Density and mean nearest-neighbour distance of crystals of two elements

The table lists the density and mean nearest-neighbour distance of 13 crystals of two elements. All values were calculated with PBE in VASP 6.6.1.

```
crystal     structure  density (g/cm³)  mean nearest-neighbour distance (Å)
Fe2Pt3         I4/mmm             16.2                                 2.67
NbIr           P4/mmm             14.8                                 2.81
NbW            P4/mmm             13.2                                 2.70
TaAg3           Fm-3m             12.0                                 2.83
Cu5Pt            P2/m             11.2                                 2.56
NiCu        CsCl type              8.9                                 2.46
CoCu           P4/mmm              8.8                                 2.46
Mo5As4           I4/m              8.4                                 2.54
Ni3P           P6_322              6.9                                 2.16
Sr3Au2            R-3              6.4                                 3.23
In2Sn    antifluorite              6.0                                 3.15
LaSi2          P4_332              4.9                                 2.64
PrMg        CsCl type              4.6                                 3.38
```

PrMg has the largest mean nearest-neighbour distance in the table, 3.38 Å. Ni3P has the smallest mean nearest-neighbour distance, 2.16 Å. No consistent relation between the mean nearest-neighbour distance and the density appears in this set. Compare Fe2Pt3 and LaSi2. Mean nearest-neighbour distance: 2.67 Å and 2.64 Å. Density: 16.2 g/cm³ and 4.9 g/cm³. Similar mean nearest-neighbour distance, different density.